**Formation energies for a set of crystals that contain bismuth**

For 16 crystals that contain bismuth, the formation energies were calculated with r2SCAN, using GPAW 26.7.0, and are given below. The mean atomic mass was taken from the formula and was not calculated. Calculations of this kind did not show whether all of these crystals can be made, and some of them exist only on paper.

<table>
<tr><th>crystal</th><th>formation energy (eV/atom)</th><th>mean atomic mass (u)</th></tr>
<tr><td>InAu3Bi2 (I4/mmm)</td><td>-0.05</td><td>187.3</td></tr>
<tr><td>InAuBi (half-Heusler)</td><td>-0.07</td><td>173.6</td></tr>
<tr><td>BaBi (P-6m2)</td><td>-1.07</td><td>173.2</td></tr>
<tr><td>CdSnBi2 (I-42d)</td><td>0.04</td><td>162.3</td></tr>
<tr><td>GeBi2Te4 (I-4m2)</td><td>-0.05</td><td>143.0</td></tr>
<tr><td>Si3Bi5 (Pm-3m)</td><td>0.49</td><td>141.1</td></tr>
<tr><td>SnBiSbTe4 (I-4m2)</td><td>-0.10</td><td>137.1</td></tr>
<tr><td>Ag3BiTe4 (C2/m)</td><td>-0.09</td><td>130.4</td></tr>
<tr><td>K2AuBi (F-43m)</td><td>-0.31</td><td>121.0</td></tr>
<tr><td>BiSbSe3 (Immm)</td><td>-0.06</td><td>113.5</td></tr>
<tr><td>SrAl2Bi2 (P6_3/mmc)</td><td>-0.38</td><td>111.9</td></tr>
<tr><td>Ag3Bi2SbSe6 (P-3m1)</td><td>-0.28</td><td>111.4</td></tr>
<tr><td>Li2BiSbTe4 (Pmma)</td><td>-0.47</td><td>106.9</td></tr>
<tr><td>GaBiTeS2 (Imm2)</td><td>-0.37</td><td>94.1</td></tr>
<tr><td>TaPb2BiO6 (Pmm2)</td><td>-1.82</td><td>90.0</td></tr>
<tr><td>BiFeO3 (R3c)</td><td>-1.40</td><td>62.6</td></tr>
</table>

Crystals with a higher mean atomic mass mostly had a higher formation energy as well. BaBi and BiSbSe3 went against this. With a mean atomic mass of 173.2 u, BaBi exceeded BiSbSe3, at 113.5 u, yet the formation energy of BaBi was -1.07 eV/atom and thus lower than the -0.06 eV/atom of BiSbSe3. The values for InAuBi and Si3Bi5 did not follow the tendency either. The mean atomic mass was 173.6 u for InAuBi and 141.1 u for Si3Bi5, so it was higher for InAuBi, and yet the formation energy of InAuBi, at -0.07 eV/atom, was lower than the 0.49 eV/atom of Si3Bi5. A pair with nearly equal mean atomic mass was InAuBi, at 173.6 u, and BaBi, at 173.2 u. The formation energy was -0.07 eV/atom for the first and -1.07 eV/atom for the second.